**Calculated density and lattice parameter a for crystals with the fcc structure**

The density and lattice parameter a below were calculated for 10 crystals with the fcc structure with BLYP+D3(BJ), using VASP 6.6.1.

```
crystal,density (g/cm³),a (Å)
Ir,22.0,3.87
Os,21.9,3.86
Pt,21.0,3.95
W,18.9,4.01
Au,18.5,4.13
Hf,13.9,4.40
Cu,9.5,3.55
Nb,8.7,4.13
Zn,7.6,3.86
Al,2.9,3.96
```

The lattice parameter a says little about the density in this set of crystals. Of all entries, Hf has the largest lattice parameter a (4.40 Å) and Cu the smallest lattice parameter a (3.55 Å).